Crystals of space group I4/mmm that contain mercury and their elastic constant C33, elastic constant C44 and lattice parameter a

We use UPET 0.3.1 with PET-OMAD-S to calculate the elastic constant C33, elastic constant C44 and lattice parameter a of 11 crystals of space group I4/mmm that contain mercury. The table shows the results.

```
crystal,C33 (GPa),C44 (GPa),a (Å)
Cs2HgO2,55.51,8,4.376
Hg5Te4Se,92.31,9,4.207
Rb2HgO2,75.29,10,4.114
K2HgO2,97.21,11,3.887
Sr2Hg,29.30,14,3.999
Ba2Hg,21.33,15,4.157
Na2HgO2,170.76,20,3.408
Sr2HgH6,59.83,22,4.127
Ba2HgH6,45.47,26,4.279
Mg2HgO3,172.55,50,3.180
Hf2Hg,117.02,77,3.251
```

Of all the crystals here, Cs2HgO2 shows the largest lattice parameter a, at 4.376 Å, while Mg2HgO3 shows the smallest lattice parameter a, at 3.180 Å. As a rule, the table shows a lower elastic constant C33 for crystals whose lattice parameter a is larger. Hg5Te4Se does not follow this trend. Its lattice parameter a is larger than that of Sr2Hg (4.207 Å against 3.999 Å), but its elastic constant C33 is higher (92.31 GPa against 29.30 GPa). The lattice parameter a climbs steadily through the series Na2HgO2 3.408 Å, K2HgO2 3.887 Å, Rb2HgO2 4.114 Å, Cs2HgO2 4.376 Å, in which one element moves down its group.